Below are 7 single layers, each with its band gap, electron affinity and ionisation energy as calculated with PBEsol in the unnamed code.

| crystal | band gap (eV) | electron affinity (eV) | ionisation energy (eV) |
|---|---|---|---|
| Hf4TeSe3S4 | 0.305 | 5.01 | 5.3 |
| CrBrO | 0.480 | 4.64 | 5.1 |
| GaS | 2.463 | 3.80 | 6.3 |
| InClO | 2.761 | 4.93 | 7.7 |
| GaAl3N4 | 2.869 | 2.54 | 5.4 |
| MgZnCl4 | 4.609 | 3.25 | 7.9 |
| MgCl2 | 6.032 | 2.20 | 8.2 |

The ionisation energy ranges from 5.1 eV for CrBrO to 8.2 eV for MgCl2. In general, the band gap rises with the ionisation energy, although not in every case. The tendency does not hold between Hf4TeSe3S4 and CrBrO: the ionisation energy is 5.3 eV for Hf4TeSe3S4 and 5.1 eV for CrBrO, but the band gap is 0.305 eV for Hf4TeSe3S4 and 0.480 eV for CrBrO, so Hf4TeSe3S4 has the smaller band gap.